Films that contain strontium: surface energy and band gap

Listed below are the surface energy and band gap of 15 films that contain strontium, as calculated with PBEsol in VASP 6.6.1.

```json
[
  {"crystal": "SrZn2Ag(110)", "crystal structure": "P4/mmm", "film": "9.7 Å", "surface energy (J/m²)": 0.4, "band gap (eV)": 0.00},
  {"crystal": "Sr2CuO3(001)", "crystal structure": "Immm", "film": "12.5 Å", "surface energy (J/m²)": 0.6, "band gap (eV)": 0.00},
  {"crystal": "SrZn2N2(110)", "crystal structure": "P2/m", "film": "7.6 Å", "surface energy (J/m²)": 0.3, "band gap (eV)": 0.00},
  {"crystal": "SrHf5(110)", "crystal structure": "P2/m", "film": "5.6 Å", "surface energy (J/m²)": 1.0, "band gap (eV)": 0.00},
  {"crystal": "SrFe2O3(100)", "crystal structure": "Cmmm", "film": "5.8 Å", "surface energy (J/m²)": 0.9, "band gap (eV)": 0.00},
  {"crystal": "SrAl2InSb(11-20)", "crystal structure": "P3m1", "film": "4.5 Å", "surface energy (J/m²)": 0.5, "band gap (eV)": 0.54},
  {"crystal": "Sr3As4(010)", "crystal structure": "Fdd2", "film": "13.3 Å", "surface energy (J/m²)": 0.6, "band gap (eV)": 0.63},
  {"crystal": "Sr4Se3S(10-10)", "crystal structure": "R-3m", "film": "6.3 Å", "surface energy (J/m²)": 0.9, "band gap (eV)": 1.07},
  {"crystal": "Sr3P4(010)", "crystal structure": "Fdd2", "film": "4.3 Å", "surface energy (J/m²)": 0.6, "band gap (eV)": 1.37},
  {"crystal": "SrCa4S5(11-20)", "crystal structure": "R-3m", "film": "6.1 Å", "surface energy (J/m²)": 1.0, "band gap (eV)": 1.44},
  {"crystal": "SrCeO3(11-20)", "crystal structure": "P3m1", "film": "3.8 Å", "surface energy (J/m²)": 0.8, "band gap (eV)": 1.98},
  {"crystal": "SrCaO4(100)", "crystal structure": "I422", "film": "7.3 Å", "surface energy (J/m²)": 1.0, "band gap (eV)": 2.35},
  {"crystal": "Sr2TiSnO6(100)", "crystal structure": "I4/m", "film": "8.4 Å", "surface energy (J/m²)": 1.1, "band gap (eV)": 2.45},
  {"crystal": "SrPbF4(11-20)", "crystal structure": "R-3m", "film": "8.3 Å", "surface energy (J/m²)": 0.4, "band gap (eV)": 4.83},
  {"crystal": "BaSrCl4(101)", "crystal structure": "P4/mmm", "film": "4.1 Å", "surface energy (J/m²)": 0.2, "band gap (eV)": 4.98}
]
```

Of all entries, Sr2TiSnO6(100) has the highest surface energy (1.1 J/m²) and BaSrCl4(101) the lowest (0.2 J/m²). As far as this table goes, surface energy does not follow band gap in any clear way.